### Status of the band gap and volume per atom calculations for crystals that contain yttrium

The table below lists the band gap and volume per atom I have calculated so far for 10 crystals that contain yttrium, using PBEsol in VASP 6.6.1. Unlike the other columns, the mean atomic mass needs no calculation beyond the formula.

| crystal | structure | band gap (eV) | volume per atom (Å³) | mean atomic mass (u) |
|---|---|---|---|---|
| YAl3N4 | P-1 | 2.37 | 11.75 | 28 |
| Y2Ti2O7 | Fd-3m | 2.84 | 11.52 | 35 |
| YCuCl4 | I-4 | 1.98 | 21.84 | 49 |
| YB | rock salt | 0.00 | 18.55 | 50 |
| YN | NiAs type | 0.00 | 14.17 | 51 |
| YN | rock salt | 0.07 | 14.30 | 51 |
| NaY | CsCl type | 0.00 | 31.03 | 56 |
| Y2AsN | P4/mmm | 0.00 | 19.36 | 67 |
| KYSe2 | P4/mmm | 0.05 | 26.47 | 71 |
| Y3Te2Se | P-3m1 | 0.00 | 26.37 | 100 |

I see a general tendency for a higher mean atomic mass to go with a smaller band gap. I note an exception in KYSe2 compared with YB: its mean atomic mass is higher (71 u versus 50 u), while its band gap is larger (0.05 eV versus 0.00 eV).

I expect these band gaps to be on the low side, since PBEsol usually gives band gaps smaller than measured.